**Table of mean nearest-neighbour distance, band gap and electron affinity for films with (110) faces that contain arsenic**

This table collects the calculated mean nearest-neighbour distance, band gap and electron affinity of 9 films with (110) faces that contain arsenic. All values come from r2SCAN calculations carried out in VASP 6.6.1.

| crystal | crystal structure | film | mean nearest-neighbour distance (Å) | band gap (eV) | electron affinity (eV) |
|---|---|---|---|---|---|
| BAs(110) | zinc blende | 6.8 Å | 2.02 | 0.73 | 4.75 |
| MgSiAs2(110) | I-42d | 6.3 Å | 2.38 | 0.61 | 4.65 |
| ZnSnAs2(110) | I-42d | 10.3 Å | 2.49 | 0.56 | 4.53 |
| CdGeAs2(110) | I-42d | 8.6 Å | 2.46 | 0.81 | 4.41 |
| AlAs(110) | zinc blende | 12.0 Å | 2.44 | 1.38 | 4.24 |
| InAs(110) | zinc blende | 12.9 Å | 2.63 | 0.88 | 4.22 |
| CdSnAs2(110) | I-42d | 4.3 Å | 2.56 | 1.30 | 4.19 |
| GaAs(110) | zinc blende | 8.0 Å | 2.43 | 1.29 | 3.92 |
| LiMgAs(110) | half-Heusler | 8.8 Å | 2.60 | 2.02 | 2.72 |

There is a general tendency for a larger band gap to be accompanied by a smaller electron affinity. The tendency does not hold for BAs(110) and ZnSnAs2(110). Here the crystal with the larger band gap, BAs(110) (0.73 eV against 0.56 eV), has the larger electron affinity (4.75 eV against 4.53 eV). The largest band gap in the table belongs to LiMgAs(110), at 2.02 eV, and the smallest to ZnSnAs2(110), at 0.56 eV.